Computed band gap and mean nearest-neighbour distance of selected single layers that contain sulfur

We report calculated band gap and mean nearest-neighbour distance for 6 single layers that contain sulfur. Calculations used PBE+D3 in Quantum ESPRESSO 7.5.

| crystal | band gap (eV) | mean nearest-neighbour distance (Å) |
|---|---|---|
| In2S3 | 1.109 | 2.5926 |
| GeS2 | 1.403 | 2.2554 |
| SnS2 | 1.555 | 2.5913 |
| In2SeS | 1.622 | 2.6031 |
| Al2SeS | 2.045 | 2.3921 |
| Ga2SeS | 2.122 | 2.4159 |

In2SeS has the largest mean nearest-neighbour distance in the table (2.6031 Å), and GeS2 has the smallest mean nearest-neighbour distance (2.2554 Å). No clear relation between band gap and mean nearest-neighbour distance is apparent in this set.